**Volume per atom and density of crystals that contain mercury from calculation**

For this numerical experiment the volume per atom and density of 14 crystals that contain mercury were calculated with revTPSS, using VASP 6.6.1, and the results are collected in the following table. The mean atomic mass is included for comparison. It follows from the formula and is not an outcome of the calculations.

```
crystal            volume per atom (Å³)  density (g/cm³)  mean atomic mass (u)
HgAs2O6 (P-31m)                   11.82              7.0                 49.60
Ga5Hg (P-6m2)                     18.66              8.1                 91.53
ZnHgS2 (R3m)                      22.63              6.1                 82.52
Zn2Hg2SnS5 (Imm2)                 23.51              5.7                 81.09
HgSb (Pbca)                       29.08              9.2                161.18
CdHgTeSe (Pmm2)                   32.42              6.7                129.89
Hg2TeSe (P-4m2)                   32.76              7.7                151.94
Hg4Te3Se (P-43m)                  34.18              7.7                158.02
MgHg3Te4 (P-43m)                  35.18              6.7                142.06
Cd3HgTe4 (P-43m)                  35.30              6.2                131.03
HgCdTe2 (P-4m2)                   35.40              6.7                142.05
CdHg3Te4 (P-43m)                  35.53              7.2                153.07
HgPbTeSe (Pmm2)                   37.99              6.7                153.59
Hg3PbTe4 (P-43m)                  38.75              7.1                164.92
```

At the upper end of the volume per atom values stands Hg3PbTe4 with 38.75 Å³, and at the lower end stands HgAs2O6 with 11.82 Å³. On the whole, the mean atomic mass is higher where the volume per atom is larger, even if not every pair of crystals follows this pattern. One pair that departs from this trend is HgCdTe2 and HgSb. Although the volume per atom of HgCdTe2 is larger (35.40 Å³ compared with 29.08 Å³), its mean atomic mass of 142.05 u is lower than the 161.18 u found for HgSb. The same kind of deviation also occurs for Cd3HgTe4 relative to Hg2TeSe, where a larger volume per atom (35.30 Å³ versus 32.76 Å³) is accompanied by a mean atomic mass that is lower (131.03 u versus 151.94 u).